**Formation energy, density of states near the Fermi level, linear thermal expansion coefficient at 300 K and Debye temperature of crystals that contain titanium**

The table lists the formation energy, density of states near the Fermi level, linear thermal expansion coefficient at 300 K and Debye temperature of 11 crystals that contain titanium, calculated with PBEsol in VASP 6.6.1.

```
crystal  structure  formation energy (eV/atom)  DOS within 0.2 eV of the Fermi level (states/eV per atom)  linear thermal expansion at 300 K (×10⁻⁶/K)  elastic Debye temperature (K)
Hf2TiC3       Immm                      −0.949                                                       0.15                                         5.66                            609
Ti2PtW      P4/mmm                      −0.545                                                       0.62                                         7.37                            350
TiTaN2       P-3m1                      −1.399                                                       0.55                                         6.38                            689
HfTi3N4      Pm-3m                      −1.931                                                       0.42                                         6.64                            754
TiTaAl6       Cmmm                      −0.372                                                       0.29                                         9.40                            582
TiTa3C4      Pm-3m                      −0.778                                                       0.29                                         5.05                            647
Hf3TiN4      Pm-3m                      −1.957                                                       0.37                                         6.20                            573
TiGa3N4      Pm-3m                      −0.495                                                       0.27                                        11.60                            641
HfTi2N3     I4/mmm                      −1.943                                                       0.36                                         6.31                            709
TiNbRu6     P4/mmm                      −0.151                                                       1.21                                         8.58                            473
TiCu          Pnma                      −0.041                                                       1.22                                        12.63                            368
```

- Where the formation energy is higher, the linear thermal expansion coefficient at 300 K is mostly larger too.
- TiTa3C4 and HfTi3N4 run against this: TiTa3C4 has the higher formation energy (−0.778 eV/atom against −1.931 eV/atom), yet its linear thermal expansion coefficient at 300 K is smaller, 5.05 ×10⁻⁶/K against 6.64 ×10⁻⁶/K.
- Values of linear thermal expansion coefficient at 300 K range from 5.05 ×10⁻⁶/K for TiTa3C4 to 12.63 ×10⁻⁶/K for TiCu.
- The mean linear thermal expansion coefficient at 300 K is 6.20 ×10⁻⁶/K over the 4 crystals that contain hafnium and 8.72 ×10⁻⁶/K over the remainder.